In the following table, 17 films with (010) faces that contain phosphorus are compared by their minimum direct gap and mean nearest-neighbour distance, as calculated with PBE in Quantum ESPRESSO.

| crystal | crystal structure | film | minimum direct gap (eV) | mean nearest-neighbour distance (Å) |
|---|---|---|---|---|
| B4PN3(010) | Cm | 6.8 Å | 1.75 | 1.5779 |
| Al2InP2N(010) | – | 12 Å, N at the surface | 0.53 | 2.2332 |
| Bi4PClO4(010) | C2/m | 3.9 Å | 1.23 | 2.2477 |
| Al2GaInP4(010) | Cm | 4.0 Å | 2.22 | 2.3337 |
| AlGaTlP3(010) | Imm2 | 4.0 Å | 1.37 | 2.3599 |
| Ga5AsP4(010) | Cm | 5.9 Å | 0.82 | 2.3755 |
| AlGaInP3(010) | Cm | 8.0 Å | 1.61 | 2.3890 |
| Al2InP3(010) | – | 12 Å, P at the surface | 1.73 | 2.3917 |
| Ga3In2P5(010) | Cm | 6.0 Å | 0.89 | 2.4050 |
| Al2InAsP2(010) | – | 12 Å, As at the surface | 1.73 | 2.4053 |
| Al3As2P(010) | Imm2 | 18.0 Å | 1.53 | 2.4127 |
| Al5SbAs3P(010) | Imm2 | 4.1 Å | 1.41 | 2.4134 |
| AlIn3P4(010) | Cm | 4.1 Å | 2.02 | 2.4181 |
| Al2InSbP2(010) | – | 12 Å, Sb at the surface | 0.87 | 2.4290 |
| GaInAsP(010) | Cm | 10.3 Å | 0.98 | 2.4499 |
| AlIn2As2P(010) | Cm | 6.3 Å | 0.99 | 2.4818 |
| In4SbAsP2(010) | Cm | 10.9 Å | 0.72 | 2.6138 |

A trend linking the minimum direct gap to the mean nearest-neighbour distance cannot be discerned among these values. At 2.6138 Å, In4SbAsP2(010) has the largest mean nearest-neighbour distance in the table, and B4PN3(010), at 1.5779 Å, has the smallest.